**Density of states near the Fermi level and mean nearest-neighbour distance of crystals of two elements**

Here we have 8 crystals of two elements, and for each one the table lists the density of states near the Fermi level and mean nearest-neighbour distance, all calculated with AM05+SOC in VASP.

```
crystal  structure  DOS within 0.2 eV of the Fermi level (states/eV per atom)  mean nearest-neighbour distance (Å)
TaAs     rock salt                                                       0.76                               2.6014
RuSi     CsCl type                                                       0.11                               2.5163
Ta3Nb        Fm-3m                                                       1.39                               2.8354
Ta3Ru        Fm-3m                                                       0.54                               2.7642
TaN      rock salt                                                       0.40                               2.1870
Ta3Mo        Fm-3m                                                       1.06                               2.7980
TiS      NiAs type                                                       0.55                               2.4477
NbS      NiAs type                                                       0.67                               2.5065
```

If we look down the mean nearest-neighbour distance column, Ta3Nb has the largest mean nearest-neighbour distance, 2.8354 Å, while TaN has the smallest mean nearest-neighbour distance, 2.1870 Å. As a rough rule in this table, a higher density of states near the Fermi level goes along with a larger mean nearest-neighbour distance, with some exceptions. Take TiS and RuSi, though. The density of states near the Fermi level of TiS is higher, 0.55 states/eV per atom to 0.11 states/eV per atom, but its mean nearest-neighbour distance, at 2.4477 Å, is smaller than the 2.5163 Å of RuSi.